### A table of electron affinity, band gap and ionisation energy for sheets that contain hydrogen

Here we have 6 sheets that contain hydrogen. For each one the table gives the electron affinity, band gap and ionisation energy. These are calculated values, from r2SCAN+D3(BJ) runs in the unnamed plane-wave code.

```
crystal          form  electron affinity (eV)  band gap (eV)  ionisation energy (eV)
MgAl2H8      3 layers                    2.86          5.266                   8.129
AlHO2    single layer                    0.86          5.076                   5.939
CaHBr        3 layers                    2.52          4.630                   7.147
LiHO         5 layers                    0.59          4.617                   5.209
GaHO2    single layer                    2.62          3.385                   6.006
ZnH2O2       3 layers                    0.97          2.999                   3.966
```

In this set, MgAl2H8 has the largest band gap: 5.266 eV. ZnH2O2 lies at the other end, with 2.999 eV. There is a trend here. As the ionisation energy goes up, the band gap tends to go up too. Expect some exceptions. Not every pair follows the trend. For CaHBr the ionisation energy is 7.147 eV and the band gap is 4.630 eV. For AlHO2 they are 5.939 eV and 5.076 eV. So CaHBr has the higher ionisation energy, but its band gap is smaller. Take AlHO2 and GaHO2. By ionisation energy they are almost twins, at 5.939 eV and 6.006 eV. By band gap they differ clearly, at 5.076 eV and 3.385 eV.